# The density of states near the Fermi level, distance to the site's neighbours and substitution energy of tungsten-doped crystals from calculation

The following table gives 9 tungsten-doped crystals together with their density of states near the Fermi level, distance to the site's neighbours and substitution energy, as obtained from r2SCAN calculations run in the unnamed plane-wave code.

| crystal | crystal structure | defect | DOS within 0.4 eV of the Fermi level (states/eV per atom) | mean distance to neighbours (Å) | substitution energy (eV) |
|---|---|---|---|---|---|
| Zr2HfTiN4 | P2/m | W-doped, cell of 32 atoms | 0.35 | 2.26 | 3.73 |
| ZrCo2Si2 | I4/mmm | W-doped, cell of 25 atoms | 0.50 | 2.93 | 3.48 |
| Zr2Ta5C7 | C2/m | W-doped, cell of 28 atoms | 0.29 | 2.25 | 1.91 |
| TiTaNb2C4 | P2/m | W-doped, cell of 32 atoms | 0.33 | 2.19 | 1.72 |
| ZrTiH2 | Pmmm | W-doped, cell of 32 atoms | 0.54 | 1.84 | 1.56 |
| TaCo3 | Cu3Au type | W-doped, cell of 32 atoms | 0.78 | 2.52 | 0.74 |
| Nb3Pt | Pm-3n | W-doped, cell of 32 atoms | 1.04 | 2.98 | 0.70 |
| V3Co | Pm-3n | W-doped, cell of 32 atoms | 1.00 | 2.71 | 0.50 |
| Co3Mo | P6_3/mmc | W-doped, cell of 24 atoms | 0.69 | 2.53 | -0.10 |

Of all the crystals in the table, W-doped Nb3Pt has the highest density of states near the Fermi level, at 1.04 states/eV per atom, and W-doped Zr2Ta5C7 the lowest density of states near the Fermi level, at 0.29 states/eV per atom. Crystals with a higher substitution energy tend to have a lower density of states near the Fermi level, although the trend is not strict. Look at W-doped Zr2HfTiN4 and W-doped Zr2Ta5C7 to see that the rule is not strict: W-doped Zr2HfTiN4 has a higher substitution energy (3.73 eV against 1.91 eV), but a higher density of states near the Fermi level (0.35 states/eV per atom against 0.29 states/eV per atom). W-doped ZrCo2Si2 and W-doped TiTaNb2C4 likewise do not follow this pattern. With 3.48 eV, W-doped ZrCo2Si2 has a higher substitution energy than W-doped TiTaNb2C4, which has 1.72 eV, but the density of states near the Fermi level of W-doped ZrCo2Si2 (0.50 states/eV per atom) is higher than that of W-doped TiTaNb2C4 (0.33 states/eV per atom). The 4 crystals that contain zirconium have a mean density of states near the Fermi level of 0.42 states/eV per atom, while the rest average 0.77 states/eV per atom. All defects considered here are neutral, and their energies refer to atoms exchanged with the pure elements.